### Results for crystals with the zinc-blende structure: mean nearest-neighbour distance and band gap

This table gives calculated values of the mean nearest-neighbour distance and band gap for 7 crystals with the zinc-blende structure. All values come from r2SCAN+SOC calculations run in VASP 6.6.1.

```
crystal  mean nearest-neighbour distance (Å)  band gap (eV)
InN                                   2.1666           0.00
InP                                   2.5558           1.02
InAs                                  2.6445           0.00
GaSb                                  2.6568           0.16
HgSe                                  2.6758           0.00
AlSb                                  2.6776           1.28
InSb                                  2.8398           0.00
```

With 2.8398 Å, the mean nearest-neighbour distance of InSb is the largest in this table. The mean nearest-neighbour distance of InN, 2.1666 Å, is the smallest. In this table, the band gap and the mean nearest-neighbour distance show no clear relation. Look at the series AlSb 2.6776 Å, GaSb 2.6568 Å, InSb 2.8398 Å. One element goes down its group, and the mean nearest-neighbour distance does not change in one direction only.